# Crystals of three elements and their volume per atom, Poisson's ratio, Young's modulus and bulk modulus

The volume per atom, Poisson's ratio, Young's modulus and bulk modulus shown here for 16 crystals of three elements were obtained by calculation, with PBEsol as the method and VASP as the program.

<table>
<tr><th>crystal</th><th>volume per atom (Å³)</th><th>Poisson's ratio</th><th>Young's modulus (GPa)</th><th>bulk modulus (GPa)</th></tr>
<tr><td>B3AsP2 (Imm2)</td><td>12.204</td><td>0.14</td><td>343.49</td><td>159.72</td></tr>
<tr><td>TiBeSi (P6_3/mmc)</td><td>12.379</td><td>0.19</td><td>261.44</td><td>142.78</td></tr>
<tr><td>K2CdH4 (I4/mmm)</td><td>15.972</td><td>0.24</td><td>40.00</td><td>25.28</td></tr>
<tr><td>Al4GaAs5 (I-4)</td><td>22.883</td><td>0.26</td><td>100.70</td><td>70.42</td></tr>
<tr><td>Nb6As5P (C2)</td><td>16.871</td><td>0.27</td><td>254.76</td><td>181.92</td></tr>
<tr><td>Al4SbAs3 (I-42m)</td><td>24.408</td><td>0.27</td><td>91.79</td><td>66.71</td></tr>
<tr><td>K4I3Cl (Pm-3m)</td><td>40.583</td><td>0.28</td><td>17.06</td><td>13.00</td></tr>
<tr><td>ThSeO (P4/nmm)</td><td>18.639</td><td>0.28</td><td>172.04</td><td>131.54</td></tr>
<tr><td>CsAu3Se2 (P-3m1)</td><td>29.563</td><td>0.30</td><td>16.38</td><td>13.43</td></tr>
<tr><td>Hf2AlRu3 (P-3m1)</td><td>15.364</td><td>0.30</td><td>262.19</td><td>217.85</td></tr>
<tr><td>CsNaF2 (P4/mmm)</td><td>21.630</td><td>0.30</td><td>36.21</td><td>30.20</td></tr>
<tr><td>Nb3Al2W3 (R32)</td><td>16.046</td><td>0.30</td><td>258.22</td><td>216.14</td></tr>
<tr><td>AlIn2F9 (P-3m1)</td><td>15.589</td><td>0.32</td><td>113.07</td><td>102.92</td></tr>
<tr><td>Zr3SnO8 (R-3)</td><td>11.489</td><td>0.32</td><td>249.54</td><td>233.78</td></tr>
<tr><td>NbTeF2 (P4/mmm)</td><td>21.978</td><td>0.32</td><td>97.50</td><td>92.29</td></tr>
<tr><td>HgPbF4 (P4/mmm)</td><td>15.517</td><td>0.43</td><td>35.78</td><td>89.35</td></tr>
</table>

The bulk modulus and the Young's modulus tend to move together. A higher bulk modulus usually comes with a higher Young's modulus, but not in every case. One exception is Zr3SnO8 compared with B3AsP2. Although the bulk modulus of Zr3SnO8 is higher, at 233.78 GPa against 159.72 GPa, its Young's modulus of 249.54 GPa is lower than the 343.49 GPa of B3AsP2. Of all the crystals listed, Zr3SnO8 has the highest bulk modulus (233.78 GPa) and K4I3Cl the lowest (13.00 GPa).